The table lists the substitution energy and maximum atomic spin moment of 6 point defects in crystals that contain vanadium, calculated with rVV10 in VASP 6.6.1.

| crystal | crystal structure | defect | substitution energy (eV) | max. spin moment of an atom (μB) |
|---|---|---|---|---|
| ScVBr6 | P-31m | Mg-doped, cell of 48 atoms | 2.044 | 1.80 |
| VSe2 | CdI2 type | Sb-doped, cell of 27 atoms | 1.145 | 1.10 |
| VMoTe3S | P3m1 | I-doped, cell of 24 atoms | -0.447 | 0.72 |
| NbVS4 | P-6m2 | W-doped, cell of 24 atoms | 0.689 | 0.89 |
| TiVSn2Se8 | Cm | As-doped, cell of 24 atoms | 0.710 | 1.12 |
| VWTe2Se2 | P-6m2 | As-doped, cell of 24 atoms | 0.518 | 0.69 |

Mg-doped ScVBr6 had the largest maximum atomic spin moment in the table (1.80 μB), and As-doped VWTe2Se2 had the smallest maximum atomic spin moment (0.69 μB). As a tendency, the substitution energy was higher for crystals with a larger maximum atomic spin moment. One exception was I-doped VMoTe3S: its maximum atomic spin moment was larger than that of As-doped VWTe2Se2 (0.72 μB against 0.69 μB), yet its substitution energy was lower (-0.447 eV against 0.518 eV). Each defect was neutral, and its energy was calculated for atoms exchanged with the pure elements.